**Computed density, formation energy and mean nearest-neighbour distance for a set of crystals that contain tin**

With UPET 0.3.1, the density, formation energy and mean nearest-neighbour distance were computed at the PET-MAD-S 1.6 level for 13 crystals that contain tin, which are collected in the following table. The mean atomic mass is not a calculated result but follows directly from the chemical formula.

```
crystal              mean atomic mass (u)  density (g/cm³)  formation energy (eV/atom)  mean nearest-neighbour distance (Å)
KSnSb (P6_3mc)                       93.2            4.236                       −0.45                                3.125
CdSn2Te3 (P-3m1)                    122.1            6.546                       −0.33                                3.122
CaSn3Se2S2 (P4/mmm)                  77.3            4.961                       −0.89                                2.956
SnPb4S5 (I4/mmm)                    110.8            6.971                       −0.65                                2.949
SnPb2S3 (I4/mmm)                    104.9            6.666                       −0.61                                2.936
IrSn4 (Ccce)                        133.4            9.546                       −0.15                                2.752
V2Sn (I4/mmm)                        73.5            7.739                       −0.07                                2.636
Cu3Sn (Pmmn)                         77.3            9.158                        0.03                                2.612
PtSnSe4 (Imma)                      104.9            6.763                       −0.43                                2.558
Si2Sn (Imm2)                         58.3            3.924                        0.13                                2.441
SiSn3C4 (P-43m)                      54.0            6.203                        0.54                                2.024
Ge3SnF8 (C2)                         40.7            4.052                       −2.25                                1.900
SnC7 (R3)                            25.3            5.336                        1.47                                1.655
```

The largest mean nearest-neighbour distance in the table is found for KSnSb (3.125 Å), the smallest for SnC7 (1.655 Å). A tendency is seen for the mean atomic mass to be higher where the mean nearest-neighbour distance is larger. One deviation is found for KSnSb and IrSn4. The mean nearest-neighbour distance is 3.125 Å for KSnSb and 2.752 Å for IrSn4, while the mean atomic mass is 93.2 u and 133.4 u, so the mean atomic mass of KSnSb is lower despite its larger mean nearest-neighbour distance.